Listed are 7 crystals that contain molybdenum. For each, elastic constant C44, elastic constant C11, density of states near the Fermi level and elastic constant C12 were calculated with PBEsol, using VASP.

| crystal | C44 (GPa) | C11 (GPa) | DOS within 0.2 eV of the Fermi level (states/eV per atom) | C12 (GPa) |
|---|---|---|---|---|
| Hf3MoC4 (Pm-3m) | 174.72 | 590.39 | 0.3 | 121 |
| NiMo3 (Cu3Au type) | 147.94 | 314.20 | 0.8 | 238 |
| W2Mo (I4/mmm) | 135.74 | 527.36 | 0.5 | 202 |
| Zr2Mo3N5 (P-6m2) | 122.90 | 548.92 | 0.4 | 175 |
| Pd8Mo (I4/mmm) | 110.54 | 342.65 | 0.9 | 127 |
| NbMoN2 (P4/mmm) | 39.28 | 500.58 | 0.6 | 383 |
| VMoC (R3m) | 0.43 | 450.69 | 0.8 | 139 |

The highest density of states near the Fermi level in the table is that of Pd8Mo (0.9 states/eV per atom), the lowest that of Hf3MoC4 (0.3 states/eV per atom). Crystals with a higher density of states near the Fermi level tend to have a lower elastic constant C11. Pd8Mo and NiMo3 do not follow this tendency. The density of states near the Fermi level of Pd8Mo is higher (0.9 states/eV per atom vs. 0.8 states/eV per atom), yet its elastic constant C11 is higher than that of NiMo3 (342.65 GPa vs. 314.20 GPa).